Values of minimum direct gaps across crystals of space group I-4m2

The table below holds the minimum direct gaps of 9 crystals of space group I-4m2, obtained from PBEsol calculations performed in FLEUR MaX-R8.1. The crystal structures were relaxed beforehand with PBE. Mean atomic masses follow from the composition and are not outputs of the calculations.

| crystal | minimum direct gap (eV) | mean atomic mass (u) |
|---|---|---|
| ZnCd2Te3 | 0.59 | 112.17 |
| Cd2PbSe2S | 1.00 | 103.67 |
| Sc2GeTe4 | 0.19 | 96.13 |
| AlGa2As2P | 1.00 | 57.87 |
| YTaO4 | 3.00 | 55.64 |
| ZrHfO4 | 4.17 | 55.62 |
| ScTaO4 | 2.95 | 48.32 |
| GeSnO4 | 1.50 | 42.56 |
| ZrGeO4 | 3.10 | 37.98 |

At the extremes of minimum direct gap lie ZrHfO4, with 4.17 eV, and Sc2GeTe4, with 0.19 eV. In most cases, the minimum direct gap is smaller where the mean atomic mass is higher. Compared with GeSnO4, YTaO4 has a higher mean atomic mass, 55.64 u against 42.56 u, and nevertheless a larger minimum direct gap, 3.00 eV against 1.50 eV.